The table that follows reports the defect formation energy and gap between filled and empty levels of 10 germanium vacancies, each calculated with PBE in CP2K.

```
crystal    crystal structure                                                defect  defect formation energy (eV)  gap between filled and empty levels (eV)
Si3Ge2O10               Imm2                          Ge vacancy, cell of 29 atoms                         9.360                                     3.105
Si3Ge3SnC                R3m                          Ge vacancy, cell of 31 atoms                         0.788                                     0.000
Si5Ge2                  R-3m  Ge vacancy (next to 1 Ge and 3 Si), cell of 41 atoms                         3.391                                     0.000
SiGe                      Cm            Ge vacancy (site 6 of 6), cell of 35 atoms                         3.031                                     0.000
SiGeO4                   I-4                          Ge vacancy, cell of 29 atoms                         8.892                                     3.070
MgGeP2                 I-42d                          Ge vacancy, cell of 31 atoms                         2.850                                     0.928
Si3Ge7                   R3m            Ge vacancy (site 1 of 7), cell of 29 atoms                         2.028                                     0.000
Si9Ge5                    Cm            Ge vacancy (site 1 of 5), cell of 27 atoms                         3.439                                     0.000
Ge3N4                  Fd-3m            Ge vacancy (4-fold site), cell of 27 atoms                         7.362                                     0.395
SiGe5N8                   Pm            Ge vacancy (site 1 of 5), cell of 27 atoms                         8.244                                     0.033
```

Crystals with a higher defect formation energy tend to have a larger gap between filled and empty levels as well. An exception is the Ge vacancy in Si9Ge5: its defect formation energy is higher than that of the Ge vacancy in MgGeP2 (3.439 eV against 2.850 eV), yet its gap between filled and empty levels is smaller (0.000 eV against 0.928 eV).

Energies of the neutral defects are given relative to the pure elements, with which atoms are exchanged.